Crystals of four elements: estimated Vickers hardness, minimum optical phonon frequency and transverse speed of sound

Calculations with PET-OMAD-S+D3(BJ) in UPET give the estimated Vickers hardness, minimum optical phonon frequency and transverse speed of sound of the 13 crystals of four elements shown in the table.

| crystal | structure | estimated Vickers hardness (GPa) | min. optical phonon at Γ (cm⁻¹) | transverse speed of sound (km/s) |
|---|---|---|---|---|
| GaIn2Sb2As | Imm2 | 3.30 | 36 | 1.932 |
| In3SbAsP | Imm2 | 3.31 | 37 | 1.978 |
| Al5In2As6P | Cm | 4.94 | 39 | 2.751 |
| Al5GaSb2P4 | Cm | 5.14 | 44 | 3.093 |
| AlIn2SbAs2 | Imm2 | 3.79 | 44 | 2.172 |
| AlGaInAs3 | Imm2 | 4.58 | 50 | 2.445 |
| Al3InSb2As2 | C2 | 4.34 | 54 | 2.482 |
| AlGaInN3 | P3m1 | 12.09 | 55 | 3.727 |
| Ga6SbAsP4 | Cm | 6.41 | 60 | 2.957 |
| Al3SbAsP | Imm2 | 4.96 | 67 | 2.989 |
| Al6SbAsP4 | Cm | 5.79 | 70 | 3.511 |
| Al4GaInN6 | Cm | 14.22 | 102 | 4.494 |
| AlGaPN | P3m1 | 7.88 | 110 | 3.603 |

The estimated Vickers hardness broadly follows the minimum optical phonon frequency: crystals whose minimum optical phonon frequency is higher mostly have a higher estimated Vickers hardness. Al6SbAsP4 departs from this: its minimum optical phonon frequency is higher than that of AlGaInN3 (70 cm⁻¹ against 55 cm⁻¹), yet its estimated Vickers hardness is lower (5.79 GPa against 12.09 GPa). The 3 crystals that contain nitrogen have a mean minimum optical phonon frequency of 89 cm⁻¹, the others one of 50 cm⁻¹.